**Computed lattice parameter a and formation energy for a set of crystals of space group Pmm2 that contain carbon**

The table lists the lattice parameter a and formation energy of 13 crystals of space group Pmm2 that contain carbon, calculated with PBE in CP2K. The mean atomic mass column follows directly from each formula.

| crystal | a (Å) | mean atomic mass (u) | formation energy (eV/atom) |
|---|---|---|---|
| ZnGeCS | 3.3811 | 46 | 0.13 |
| NbCrSiC | 2.7357 | 46 | 0.00 |
| ZrSi4Ge4SnC2 | 3.3325 | 53 | 0.27 |
| Si3Ge3SnC | 3.7390 | 54 | 0.30 |
| NbMoSiC | 2.8664 | 57 | -0.09 |
| CdGeCS | 3.4006 | 57 | 0.30 |
| Si3Ge3PbC | 3.6635 | 65 | 0.35 |
| Si2Ge3Sn2C | 3.9826 | 65 | 0.31 |
| MoGeSnC | 3.6162 | 75 | 0.69 |
| Si2Ge3SnPbC | 4.0917 | 76 | 0.36 |
| NbWSiC | 2.8626 | 79 | -0.06 |
| Si2Ge3Pb2C | 4.0426 | 88 | 0.38 |
| HfWC2 | 2.8640 | 97 | -0.14 |

On the whole, sorting by lattice parameter a also sorts by formation energy, with some departures. The tendency fails for Si2Ge3Sn2C and MoGeSnC. Although Si2Ge3Sn2C has the larger lattice parameter a (3.9826 Å against 3.6162 Å), its formation energy is lower (0.31 eV/atom against 0.69 eV/atom).

In the series NbCrSiC 2.7357 Å, NbMoSiC 2.8664 Å, NbWSiC 2.8626 Å, the lattice parameter a shows no steady trend down the group. Nearly equal lattice parameter a does not mean nearly equal formation energy. For Si3Ge3PbC and MoGeSnC the lattice parameter a is 3.6635 Å and 3.6162 Å, the formation energy 0.35 eV/atom and 0.69 eV/atom. The mean lattice parameter a is 3.6944 Å among the 9 crystals that contain germanium and 2.8322 Å among the rest.